We calculated the maximum gap near the Fermi level and substitution energy of 17 bromine-doped crystals. The method was r2SCAN, and the program was VASP 6.6.1.

```
crystal      crystal structure                             defect  max. gap near the Fermi level (eV)  substitution energy (eV)
TiSn3Se4S4                  Cm         Br-doped, cell of 24 atoms                                0.46                     −0.73
GeSnSeS3                  C2/m         Br-doped, cell of 24 atoms                                0.41                     −0.49
Sn2SeS3                   Imm2         Br-doped, cell of 24 atoms                                0.86                     −0.18
CuI                zinc blende         Br-doped, cell of 32 atoms                                1.61                     −0.17
ScInSe2                    R3m         Br-doped, cell of 28 atoms                                0.83                     −0.08
Bi3SbTe3Se3                  –  Br-doped, sheet, cell of 20 atoms                                0.87                      0.07
Li2Cu2TeSe                P4mm         Br-doped, cell of 24 atoms                                0.51                      0.36
MgHgSe2                    R3m         Br-doped, cell of 28 atoms                                0.51                      0.41
SnS                       Pnma         Br-doped, cell of 32 atoms                                0.99                      0.62
Cd3TeSeS                  P3m1         Br-doped, cell of 36 atoms                                0.35                      0.71
Cd3SeS2                   P3m1         Br-doped, cell of 36 atoms                                1.21                      0.77
Ga2HgSe4                   I-4         Br-doped, cell of 35 atoms                                1.35                      0.77
Ga2Ag2TeS3                  C2         Br-doped, cell of 32 atoms                                1.09                      1.36
CdZnS2                    P3m1         Br-doped, cell of 36 atoms                                1.80                      1.56
Mg3TeSeS                  Imm2         Br-doped, cell of 30 atoms                                2.41                      2.04
ZnS                   wurtzite         Br-doped, cell of 36 atoms                                2.64                      2.51
CuCSN                      R3m         Br-doped, cell of 32 atoms                                1.27                      3.37
```

Br-doped CuCSN has the highest substitution energy in the table, 3.37 eV. Br-doped TiSn3Se4S4 has the lowest, −0.73 eV. As a rule, the substitution energy is higher where the maximum gap near the Fermi level is larger. The rule does not always hold. Among the departures from this tendency is Br-doped Sn2SeS3. Its maximum gap near the Fermi level of 0.86 eV exceeds the 0.35 eV of Br-doped Cd3TeSeS, whereas its substitution energy (−0.18 eV) is lower than the 0.71 eV found for Br-doped Cd3TeSeS. Compare Br-doped CuI with Br-doped SnS as well. Their maximum gaps near the Fermi level are 1.61 eV and 0.99 eV, so the maximum gap near the Fermi level of Br-doped CuI is larger. Their substitution energies are −0.17 eV and 0.62 eV. The substitution energy of Br-doped CuI is thus lower, which again goes against the trend. Split the table in two. The 4 crystals that contain tin have a mean substitution energy of −0.20 eV. The remaining ones average 1.05 eV.

The defect energies refer to neutral defects. Atoms that are added or removed come from or go to the pure elements.